Below are maximum zone-centre phonon frequency without LO shift, formation energy, minimum optical phonon frequency and lattice parameter a of 8 crystals of space group P-6m2 that contain selenium. They come from PBE+D3(BJ) calculations run in GPAW 26.7.0.

| crystal | max. phonon at Γ, no LO shift (cm⁻¹) | formation energy (eV/atom) | min. optical phonon at Γ (cm⁻¹) | a (Å) |
|---|---|---|---|---|
| LiGaSe2 | 360 | -0.37 | -27.94 | 3.7258 |
| GaCuTeSe | 276 | -0.14 | 21.48 | 4.0563 |
| TaSnSe4 | 234 | -0.43 | 24.33 | 3.5777 |
| TaMoSe4 | 336 | -0.74 | 24.58 | 3.3516 |
| MoSnSe4 | 315 | -0.30 | 27.87 | 3.5095 |
| WMoSe4 | 350 | -0.62 | 28.77 | 3.2763 |
| ReMoSe4 | 338 | -0.39 | 30.53 | 3.2566 |
| MoSeS | 456 | -0.84 | 34.07 | 3.2092 |

Sorting by the minimum optical phonon frequency roughly sorts the crystals by the lattice parameter a in reverse. One exception involves GaCuTeSe and LiGaSe2. Of the two, GaCuTeSe has the higher minimum optical phonon frequency, 21.48 cm⁻¹ to -27.94 cm⁻¹. Its lattice parameter a, at 4.0563 Å, is larger than the 3.7258 Å of LiGaSe2.

The mean lattice parameter a is 3.3206 Å among the 5 crystals that contain molybdenum. It is 3.7866 Å among the others. GaCuTeSe has the largest lattice parameter a in the table, at 4.0563 Å. MoSeS has the smallest, at 3.2092 Å. Some entries in the phonon table are negative. These are imaginary frequencies, listed with a minus sign. They show that the structure is unstable as given.